## Crystals that contain silicon and their maximum zone-centre phonon frequency without LO shift, mean nearest-neighbour distance and minimum direct gap

We ran PBE calculations in GPAW on 10 crystals that contain silicon, and what you see in the table are the resulting maximum zone-centre phonon frequency without LO shift, mean nearest-neighbour distance and minimum direct gap.

<table>
<tr><th>crystal</th><th>structure</th><th>max. phonon at Γ, no LO shift (cm⁻¹)</th><th>mean nearest-neighbour distance (Å)</th><th>minimum direct gap (eV)</th></tr>
<tr><td>Si3C5</td><td>P-43m</td><td>884</td><td>1.746</td><td>1.4</td></tr>
<tr><td>Si3Ge</td><td>P-4m2</td><td>477</td><td>2.390</td><td>0.7</td></tr>
<tr><td>TiSi2O6</td><td>C222</td><td>1128</td><td>1.658</td><td>4.2</td></tr>
<tr><td>Mg2Si</td><td>antifluorite</td><td>274</td><td>2.753</td><td>1.9</td></tr>
<tr><td>K2CdSiSe4</td><td>I-4</td><td>395</td><td>2.624</td><td>2.0</td></tr>
<tr><td>HfSiGe2O8</td><td>P2</td><td>806</td><td>1.848</td><td>2.7</td></tr>
<tr><td>SiGeSn2O8</td><td>Immm</td><td>782</td><td>1.885</td><td>1.2</td></tr>
<tr><td>K2Si2Pb2O7</td><td>P-3</td><td>958</td><td>1.930</td><td>3.3</td></tr>
<tr><td>NiSi3P4</td><td>I-42m</td><td>488</td><td>2.215</td><td>0.5</td></tr>
<tr><td>HfNiSi</td><td>half-Heusler</td><td>297</td><td>2.509</td><td>1.2</td></tr>
</table>

- The maximum zone-centre phonon frequency without LO shift spans from 274 cm⁻¹ for Mg2Si up to 1128 cm⁻¹ for TiSi2O6.
- If you sort by mean nearest-neighbour distance, the maximum zone-centre phonon frequency without LO shift mostly goes down, so a larger mean nearest-neighbour distance tends to come with a lower maximum zone-centre phonon frequency without LO shift.
- If you compare K2Si2Pb2O7 with HfSiGe2O8, it goes against the trend. K2Si2Pb2O7 has the larger mean nearest-neighbour distance (1.930 Å against 1.848 Å), and still its maximum zone-centre phonon frequency without LO shift (958 cm⁻¹) is higher than that of HfSiGe2O8 (806 cm⁻¹).
- Take the 4 crystals that contain oxygen. Their mean maximum zone-centre phonon frequency without LO shift is 918 cm⁻¹. For the remaining crystals it's 469 cm⁻¹.